## Table of electron affinity, band gap and surface energy for films with (100) faces that contain tellurium

We calculated the electron affinity, band gap and surface energy of 8 films with (100) faces that contain tellurium with PBEsol, using CP2K, and list them in the following table.

| crystal | crystal structure | film | electron affinity (eV) | band gap (eV) | surface energy (J/m²) |
|---|---|---|---|---|---|
| NaLiGa2Te4(100) | I-4 | 6.8 Å | 3.8 | 1.3 | 0.314 |
| Pb4TeSe2S(100) | C2/m | 14.2 Å | 4.3 | 1.0 | 0.494 |
| Y2TeO2(100) | I4/mmm | 7.8 Å | 1.9 | 0.9 | 1.172 |
| SnPbTeS(100) | Pmmn | 4.4 Å | 3.6 | 0.9 | 0.272 |
| Pb5TeSe2S2(100) | I4mm | 8.6 Å | 3.8 | 0.7 | 0.322 |
| InTlTe2(100) | I4/mcm | 12.6 Å | 4.5 | 0.7 | 0.205 |
| Sc2GeTe4(100) | I-4m2 | 8.7 Å | 4.3 | 0.5 | 0.359 |
| Pb2TeSe(100) | C2/m | 7.2 Å | 3.9 | 0.2 | 0.459 |

Y2TeO2(100) has the highest surface energy (1.172 J/m²) and InTlTe2(100) the lowest surface energy (0.205 J/m²). The table shows no clear relation between surface energy and electron affinity.